None of the values below were measured. The band gap on the k-point mesh and maximum atomic spin moment of these 19 crystals that contain magnesium were calculated with r2SCAN in VASP 6.6.1. Structural relaxation was done beforehand, with PBE+U. Gaps under 0.1 eV are given as zero.

\begin{tabular}{lrr}
\hline
crystal & gap on the k-point mesh (eV) & max. spin moment of an atom (μB) \\
\hline
Rb4MgCo3F12 (Im-3m) & 0.00 & 2.8 \\
MgFe6O8 (Fm-3m) & 0.00 & 3.5 \\
Ca2Mg2Fe6O13 (Pm) & 0.00 & 4.0 \\
MgVNiO4 (Cmcm) & 0.00 & 1.6 \\
Li2MgNiF7 (Imma) & 0.16 & 0.9 \\
Rb4MgFe3F12 (C222) & 0.32 & 3.7 \\
MgV4NiO8 (Cc) & 0.43 & 1.8 \\
Mg3VRhO6 (R-3c) & 0.57 & 1.9 \\
MgVCrO4 (C2/c) & 0.59 & 2.8 \\
MgCo4O5 (P3m1) & 0.62 & 2.6 \\
Mg2Mn2CrO8 (Pmn2\_1) & 0.88 & 2.9 \\
MgMn7Cr4O16 (C2) & 0.95 & 4.5 \\
NaMgCoF6 (C2) & 0.96 & 3.2 \\
Mg3FeSi2O8 (Pmc2\_1) & 1.18 & 3.7 \\
Ba2Mg2CoF10 (C2/m) & 2.03 & 2.8 \\
MgCr2O4 (I4\_1/amd) & 2.50 & 2.9 \\
Sr4Mg3NiF16 (Cm) & 2.88 & 1.8 \\
Mg3NiSi2O8 (Pmc2\_1) & 3.10 & 1.7 \\
LiMgCrF6 (P321) & 3.41 & 2.9 \\
\hline
\end{tabular}

As for maximum atomic spin moment and band gap on the k-point mesh, the table gives no sign that one tracks the other.